### A table of maximum shift of a host atom and outward shift of the neighbours for point defects in crystals that contain tin

Each row of the table is one of 12 point defects in crystals that contain tin, and the columns give the maximum shift of a host atom and outward shift of the neighbours. These numbers were not measured but calculated, with PBEsol in GPAW.

```
crystal     crystal structure                                                              defect  max. shift of a host atom (Å)  mean outward shift of neighbours (Å)
Sn2SeS3                  Imm2                 Sn vacancy (next to 5 S and 1 Se), cell of 23 atoms                           2.24                                 -0.37
GeSn2Se6                    –  Sn-on-Se antisite (next to 1 Ge and 2 Sn), sheet, cell of 27 atoms                           0.58                                  0.26
Ge7Sn                    P3m1                          Ge vacancy (site 7 of 7), cell of 31 atoms                           0.53                                 -0.40
Si7SnC8                    Cm                           C vacancy (site 8 of 8), cell of 31 atoms                           0.52                                 -0.01
GeSn2Se4S2                  –          S vacancy (next to 2 Ge and 1 Sn), sheet, cell of 26 atoms                           0.40                                  0.21
SnGeSiC                  P3m1                          Si vacancy (next to 1 C), cell of 31 atoms                           0.24                                  0.16
Sn2Pb2SeS3                 Cm                 Pb vacancy (next to 5 S and 1 Se), cell of 31 atoms                           0.17                                  0.10
GeSn2Te2Se               P3m1                                 Ge-on-Se antisite, cell of 24 atoms                           0.16                                 -0.12
GeSn3O8                  Cmmm                          Sn vacancy (site 2 of 2), cell of 23 atoms                           0.15                                  0.10
SiGe4Sn                    Cm         Ge-on-Sn antisite (next to 2 Ge and 2 Si), cell of 36 atoms                           0.13                                 -0.13
Sn3Se2S                 P-3m1                                         S vacancy, cell of 23 atoms                           0.13                                 -0.08
Li2AgSn               Heusler                                 Ag-on-Sn antisite, cell of 32 atoms                           0.06                                 -0.06
```

Of all the crystals in the table, the Sn-on-Se antisite in GeSn2Se6 has the largest outward shift of the neighbours, at 0.26 Å, and the Ge vacancy in Ge7Sn has the smallest outward shift of the neighbours, at -0.40 Å. It is natural to ask whether the outward shift of the neighbours and the maximum shift of a host atom are linked. For the crystals in this table, there is no clear sign that they are.